## Surface energy and mean nearest-neighbour distance of films that contain sulfur

The table lists surface energy and mean nearest-neighbour distance for 15 films that contain sulfur, all calculated at the PET-MAD-S 1.6 level with UPET 0.3.1.

| crystal | crystal structure | film | surface energy (J/m²) | mean nearest-neighbour distance (Å) |
|---|---|---|---|---|
| Pb2TeS(11-20) | R-3m | 6.7 Å | 0.528 | 2.88 |
| Pb3SeS2(11-20) | P-3m1 | 6.4 Å | 0.625 | 2.76 |
| Pb2SeS(11-20) | R-3m | 4.2 Å | 0.218 | 2.74 |
| Cd3Se2S(11-20) | P-3m1 | 5.9 Å | 0.755 | 2.73 |
| BiSI(010) | Pnma | 6.2 Å | 0.415 | 2.71 |
| Pb5Se2S3(100) | Imm2 | 6.4 Å | 0.517 | 2.69 |
| Hg5Te2Se2S(11-20) | R3m | 6.8 Å | 0.201 | 2.63 |
| Cd5Te2Se2S(11-20) | R3m | 4.5 Å | 0.259 | 2.60 |
| CdS(110) | zinc blende | 18.7 Å | 0.458 | 2.51 |
| BaS2(100) | Cmmm | 10.8 Å | 0.950 | 2.48 |
| MgZn2CdS4(11-20) | P3m1 | 7.9 Å | 0.473 | 2.32 |
| BaTiS4(001) | C2/c | 11.1 Å | 0.300 | 2.32 |
| MgZn4SeS4(11-20) | R3m | 7.7 Å | 0.521 | 2.30 |
| TiCu4S4(001) | I-42m | 5.3 Å | 0.406 | 2.20 |
| Al2CS(11-20) | R3m | 8.6 Å | 1.293 | 2.00 |

At 1.293 J/m², the surface energy of Al2CS(11-20) is the highest in the set, while Hg5Te2Se2S(11-20) sits at the bottom with 0.201 J/m². Within this set, the surface energy cannot be read off from the mean nearest-neighbour distance. Compare Pb2SeS(11-20) and Cd3Se2S(11-20). Their mean nearest-neighbour distances almost match (2.74 Å, 2.73 Å), while their surface energies differ clearly (0.218 J/m², 0.755 J/m²).